**Table of density of states near the Fermi level and Fermi velocity for crystals of space group Pmm2**

The table below gives the density of states near the Fermi level and Fermi velocity for 8 crystals of space group Pmm2, all of them calculated with PBE in CP2K 2026.2. Before these calculations, I had relaxed all structures with LDA.

```
crystal   DOS within 0.2 eV of the Fermi level (states/eV per atom)  mean Fermi velocity (×10⁵ m/s)
CsTiTeSe                                                       0.64                             1.2
CsTiSeS                                                        0.61                             1.3
RbTiSeS                                                        0.57                             1.3
KTiSeS                                                         0.57                             1.2
WMoN2                                                          0.50                             5.5
CsTiSeO                                                        0.49                             2.2
VWN2                                                           0.45                             4.1
LiInTeO                                                        0.23                             4.6
```

I observe a general tendency for the Fermi velocity to be lower in crystals whose density of states near the Fermi level is higher, with some exceptions. This does not hold for WMoN2 and VWN2. Although WMoN2 has the higher density of states near the Fermi level (0.50 states/eV per atom against 0.45 states/eV per atom), its Fermi velocity (5.5 ×10⁵ m/s) is higher than that of VWN2 (4.1 ×10⁵ m/s). The density of states near the Fermi level ranges from 0.23 states/eV per atom for LiInTeO to 0.64 states/eV per atom for CsTiTeSe. The 5 crystals that contain selenium have a mean density of states near the Fermi level of 0.58 states/eV per atom, compared with 0.39 states/eV per atom for the remaining ones.